## Results table: densities of states near the Fermi level of crystals that contain nitrogen

Below are 14 crystals that contain nitrogen with their densities of states near the Fermi level, as calculated using FLEUR MaX-R8.1 with WC. Relaxation of the crystal structures had been carried out with PBEsol beforehand. No calculation is behind the mean atomic mass. It is fixed by the formula.

```
crystal	DOS within 0.2 eV of the Fermi level (states/eV per atom)	mean atomic mass (u)
V4N (Pm-3m)	1.24	43.55
Sc3MoN (Pm-3m)	1.03	48.96
HfNbN (P4/nmm)	0.47	95.13
Hf4CN2 (I4/mmm)	0.47	107.71
MoN (NiAs type)	0.46	54.98
Ti4Al2CN (P-3m1)	0.45	33.93
Nb2VCN2 (P-6m2)	0.42	46.13
In2SbN (P3m1)	0.41	91.35
TiN (rock salt)	0.40	30.94
MoN (P6_3/mmc)	0.38	54.98
ZrHfNb2N4 (P-6m2)	0.36	63.94
TaMo3N4 (P-6m2)	0.33	65.60
ZrHfCN (P3m1)	0.31	73.93
Li6BiN (P-6m2)	0.05	33.08
```

The highest density of states near the Fermi level in the table belongs to V4N (1.24 states/eV per atom), the lowest to Li6BiN (0.05 states/eV per atom). There is no evident trend linking mean atomic mass to density of states near the Fermi level in the data below.